Computed elastic constant C44 and Debye temperature for crystals that contain cadmium

Listed below are the elastic constant C44 and Debye temperature of 11 crystals that contain cadmium, as calculated in SIESTA 5.4.2 with PBE+D3. It should be kept in mind that the mean atomic mass follows from the formula and is therefore not an outcome of the calculations.

```
crystal	C44 (GPa)	elastic Debye temperature (K)	mean atomic mass (u)
HgCdTe2 (P-4m2)	20	149.69	142.1
Cd2HgTe3 (P3m1)	9	132.53	134.7
CdTe (wurtzite)	8	131.59	120.0
Cd4TeSe3 (P-43m)	14	140.14	101.8
Cd2SeS (R3m)	12	189.43	84.0
Ga2CdSe4 (I-4)	27	213.69	81.1
Zn3CdSe4 (P3m1)	17	225.23	78.1
CdS (wurtzite)	12	201.65	72.2
ZnCdSeS (P3m1)	16	226.32	72.2
CdSnO3 (R32)	49	377.08	55.8
Ga2CdS4 (I-4)	34	275.45	54.3
```

The elastic constant C44 ranges from 8 GPa for CdTe to 49 GPa for CdSnO3. The Debye temperature and the elastic constant C44 tend to increase together: crystals with a higher Debye temperature mostly show a higher elastic constant C44. CdS departs from this tendency: its Debye temperature is higher than that of HgCdTe2 (201.65 K against 149.69 K), yet its elastic constant C44 is lower (12 GPa against 20 GPa). The 4 crystals that contain tellurium have a mean elastic constant C44 of 13 GPa, against 24 GPa for the remaining crystals.